The mean nearest-neighbour distance and density of the 11 crystals of space group P4/mmm that contain oxygen in the following table are calculated values, obtained with PBE as implemented in GPAW. The column of mean atomic masses is taken from the formulas and does not come from the calculations.

| crystal | mean nearest-neighbour distance (Å) | density (g/cm³) | mean atomic mass (u) |
|---|---|---|---|
| BaSrPb2O6 | 2.323 | 7.64 | 73.53 |
| KLaHf2O6 | 2.230 | 7.38 | 63.10 |
| NaLaHf2O6 | 2.219 | 7.29 | 61.49 |
| TiVPb2O6 | 2.127 | 8.26 | 60.92 |
| Sr2HfNbO6 | 2.211 | 6.50 | 54.26 |
| TaAlSn2O6 | 2.086 | 7.27 | 54.13 |
| Sr2NbRuO6 | 2.134 | 5.98 | 46.52 |
| LiInO | 2.186 | 5.48 | 45.92 |
| NaLaZr2O6 | 2.223 | 5.20 | 44.03 |
| Zr2AlAgO6 | 2.168 | 5.15 | 41.33 |
| NaLaTi2O6 | 2.099 | 4.91 | 35.36 |

Among the entries, TiVPb2O6 has the highest density at 8.26 g/cm³, while NaLaTi2O6 has the lowest, at 4.91 g/cm³. There is a general tendency for the density to be higher in crystals whose mean atomic mass is higher.

The tendency does not hold for every pair. KLaHf2O6 has the higher mean atomic mass (63.10 u against 60.92 u for TiVPb2O6), yet its density of 7.38 g/cm³ is lower than that of TiVPb2O6, at 8.26 g/cm³. Because density is mean atomic mass divided by volume per atom, the heavier atoms of KLaHf2O6 are more than offset by its larger volume per atom, 14.2 Å³ against 12.2 Å³ for TiVPb2O6, making KLaHf2O6 the less dense of the two. The density increases step by step along the series NaLaTi2O6 4.91 g/cm³, NaLaZr2O6 5.20 g/cm³, NaLaHf2O6 7.29 g/cm³.

PBE usually gives volumes slightly larger than measured, and so densities slightly too low.